For 11 point defects in crystals that contain iridium, the defect formation energy, maximum shift of a host atom and outward shift of the neighbours were computed with r2SCAN, using VASP. The results are given in the table.

| crystal | crystal structure | defect | defect formation energy (eV) | max. shift of a host atom (Å) | mean outward shift of neighbours (Å) |
|---|---|---|---|---|---|
| Ag3Ir3W4Mo2 | Pm | Mo vacancy (next to 4 Ag, 4 Ir, 1 Mo and 3 W), cell of 23 atoms | 1.718 | 0.127 | 0.0 |
| LiBeCuIr | F-43m | Be-on-Ir antisite, cell of 32 atoms | 1.238 | 0.095 | 0.0 |
| Ta2NbIr | Heusler | Ir-on-Nb antisite, cell of 32 atoms | 0.408 | 0.016 | 0.0 |
| IrWO5 | Amm2 | Ir-on-W antisite, cell of 28 atoms | 5.592 | 0.517 | 0.0 |
| IrO2 | – | O vacancy, sheet, cell of 35 atoms | 2.508 | 0.181 | −0.2 |
| Al4CuIr | I422 | Cu-on-Ir antisite, cell of 24 atoms | 1.809 | 0.092 | 0.0 |
| IrSb3 | Im-3 | Ir-on-Sb antisite, cell of 32 atoms | 4.453 | 0.274 | −0.1 |
| PtIrMo6 | Pm-3 | Mo vacancy, cell of 31 atoms | 2.134 | 0.146 | −0.1 |
| Ir | fcc | Ir vacancy, cell of 35 atoms | 1.640 | 0.034 | 0.0 |
| VIr3 | I4/mmm | Ir vacancy (site 1 of 2), cell of 31 atoms | 3.035 | 0.057 | 0.0 |
| TiIr2WO8 | Cmm2 | O vacancy (site 2 of 4), cell of 23 atoms | 3.802 | 0.648 | −0.4 |

Of all the crystals listed, the Ir-on-W antisite in IrWO5 has the highest defect formation energy, at 5.592 eV. The lowest value belongs to the Ir-on-Nb antisite in Ta2NbIr, at 0.408 eV. Crystals with a larger maximum shift of a host atom mostly have a higher defect formation energy as well, though this is a tendency and not a strict rule. Compare the Mo vacancy in Ag3Ir3W4Mo2 with the Ir vacancy in VIr3. Although the Mo vacancy in Ag3Ir3W4Mo2 has the larger maximum shift of a host atom (0.127 Å versus 0.057 Å), its defect formation energy of 1.718 eV is lower than the 3.035 eV of the Ir vacancy in VIr3. Each defect is neutral, and its energy is taken relative to the pure elements with which atoms are exchanged.